For 6 crystals of space group P4/nmm that contain germanium, the formation energy and lattice parameter a were calculated in SIESTA at the PBEsol level and are listed below.

```json
[
  {"crystal": "ZrAgGe2", "formation energy (eV/atom)": -0.47, "a (Å)": 3.867},
  {"crystal": "ZrCuGe2", "formation energy (eV/atom)": -0.55, "a (Å)": 3.788},
  {"crystal": "ZrNiGe2", "formation energy (eV/atom)": -0.63, "a (Å)": 3.800},
  {"crystal": "BaGaGeF", "formation energy (eV/atom)": -1.80, "a (Å)": 4.262},
  {"crystal": "BaAlGeF", "formation energy (eV/atom)": -1.83, "a (Å)": 4.227},
  {"crystal": "BaScGeF", "formation energy (eV/atom)": -1.96, "a (Å)": 4.638}
]
```

Of all entries, BaScGeF has the largest lattice parameter a at 4.638 Å, while ZrCuGe2 has the smallest at 3.788 Å. Formation energy and lattice parameter a tend to move in opposite directions here, with some exceptions. One exception: ZrAgGe2 has the higher formation energy (-0.47 eV/atom against -0.55 eV/atom for ZrCuGe2), yet its lattice parameter a (3.867 Å) is larger than that of ZrCuGe2 (3.788 Å). Of the crystals in the table, 3 contain zirconium. Their mean lattice parameter a is 3.818 Å, compared with 4.376 Å for the remainder.